We take 16 crystals that contain niobium and compare their minimum direct gaps, calculated with G0W0@PBE using VASP. Before these calculations, the structures had been relaxed with PBEsol. Mean atomic mass is read off the composition, so it is not a result of the runs.

```
crystal	mean atomic mass (u)	minimum direct gap (eV)
NbTl3Se4 (I-43m)	128	2.6
NbAg3S4 (P-43m)	68	3.2
Ba2LaNbO6 (C2/m)	60	4.7
Ba2YNbO6 (Fm-3m)	55	4.5
TaNbO5 (Cm)	51	4.4
NbInO4 (P-4m2)	45	3.5
K2TaNbO6 (Amm2)	45	3.1
Li2NbBiO6 (R3)	41	2.8
NaNbO2 (P6_3/mmc)	37	2.5
Rb2KNbO8 (I-42m)	36	5.8
ScNbO4 (P2/c)	34	5.2
LiNbO2 (P6_3/mmc)	33	2.4
Ca2ScNbO6 (P4/mmm)	31	2.9
NbAlO4 (P2/c)	31	5.1
Nb2B2SO7 (Cm)	29	2.3
Li5NbO5 (C2/m)	19	5.3
```

The minimum direct gap spans from Nb2B2SO7, at 2.3 eV, to Rb2KNbO8, at 5.8 eV. Plot mean atomic mass against minimum direct gap for this set and you get a scatter without an obvious trend.